## Calculated band gap and mean nearest-neighbour distance of crystals of space group Cmcm that contain boron

The table below lists the band gap and mean nearest-neighbour distance of 10 crystals of space group Cmcm that contain boron, calculated with r2SCAN+rVV10 in VASP.

<table>
<tr><th>crystal</th><th>band gap (eV)</th><th>mean nearest-neighbour distance (Å)</th></tr>
<tr><td>VB</td><td>0.00</td><td>2.01</td></tr>
<tr><td>AlB2N3</td><td>3.82</td><td>1.50</td></tr>
<tr><td>ScB2N3</td><td>0.56</td><td>1.57</td></tr>
<tr><td>ReB</td><td>0.00</td><td>2.03</td></tr>
<tr><td>InB2N3</td><td>1.07</td><td>1.55</td></tr>
<tr><td>B3PN2</td><td>1.08</td><td>1.54</td></tr>
<tr><td>WB</td><td>0.00</td><td>2.09</td></tr>
<tr><td>CrB</td><td>0.00</td><td>1.96</td></tr>
<tr><td>MoB</td><td>0.00</td><td>2.08</td></tr>
<tr><td>GaB2N3</td><td>2.89</td><td>1.50</td></tr>
</table>

For most pairs of crystals in the table, the one with the larger mean nearest-neighbour distance has the smaller band gap.